# Data brief on crystals that contain silicon: volume per atom and formation energy

This brief covers 11 crystals that contain silicon. The volume per atom and formation energy in the table come from my rev-vdW-DF2 calculations in CP2K. The mean atomic mass needs no calculation. It is fixed by the formula.

```
crystal,structure,volume per atom (Å³),formation energy (eV/atom),mean atomic mass (u)
Si5GeC4,P3m1,12.67,-0.04,26.1
Si2SnC,Fmm2,19.15,0.44,46.7
Ti3SiGe4,P-43m,24.62,0.44,57.8
Si3Ge7,R3m,22.87,0.03,59.3
Si2GeSn,Cm,24.71,0.13,61.9
HfTiNb2Si4,Pmmm,16.07,-0.39,65.6
Ru2SiAs,Heusler,13.71,-0.13,76.3
SiGe4Sn3,P-43m,27.98,0.07,84.3
Hf2Ru3MoSi3,Amm2,15.07,-0.72,93.4
HfSi2Te8C,P3m1,56.37,0.72,105.6
Pt2SiSn,Pmn2_1,17.88,-0.47,134.2
```

I find the largest volume per atom for HfSi2Te8C (56.37 Å³) and the smallest for Si5GeC4 (12.67 Å³). Crystals with a larger volume per atom mostly have a higher formation energy as well, though not in every case. Compare Pt2SiSn with Si5GeC4: Pt2SiSn has the larger volume per atom (17.88 Å³ versus 12.67 Å³), but a formation energy (−0.47 eV/atom) that is lower than that of Si5GeC4 (−0.04 eV/atom).